**Calculated minimum direct gaps of crystals that contain germanium**

Using PBEsol in FLEUR MaX-R8.1, minimum direct gaps were calculated for 13 crystals that contain germanium, and the table gives the results. All structures come from an earlier relaxation with r2SCAN, a different method. The mean atomic mass is not a result of the calculations but follows directly from the formula.

| crystal | structure | minimum direct gap (eV) | mean atomic mass (u) |
|---|---|---|---|
| Sr2SiGeO6 | Fm-3m | 1.3 | 37.2 |
| RbGeI3 | cubic perovskite | 0.4 | 107.8 |
| HfTiGe2O8 | C2/m | 1.4 | 41.6 |
| Ge2Sn2Te3Se | Cm | 0.4 | 105.6 |
| Ge2PbTe3 | Immm | 0.5 | 122.5 |
| Ba2SiGeN4 | I-4 | 2.6 | 53.9 |
| Si2Ge | Imm2 | 0.9 | 42.9 |
| GeO2 | Pbcn | 2.1 | 34.9 |
| GePbTeS | R3m | 0.7 | 109.9 |
| Ge3Te2Se | C2/m | 0.2 | 92.0 |
| GeSnTe2 | R-3m | 0.2 | 111.6 |
| MgGeO2 | R-3m | 1.4 | 32.2 |
| SiGe3 | P-4m2 | 0.6 | 61.5 |

A tendency is clear: where the mean atomic mass is higher, the minimum direct gap is mostly smaller. Compare Ge2PbTe3 with Ge3Te2Se: Ge2PbTe3 has the higher mean atomic mass, 122.5 u against 92.0 u, and still its minimum direct gap (0.5 eV) is larger than that of Ge3Te2Se (0.2 eV). The 5 crystals that contain tellurium have a mean minimum direct gap of 0.4 eV, the others one of 1.3 eV.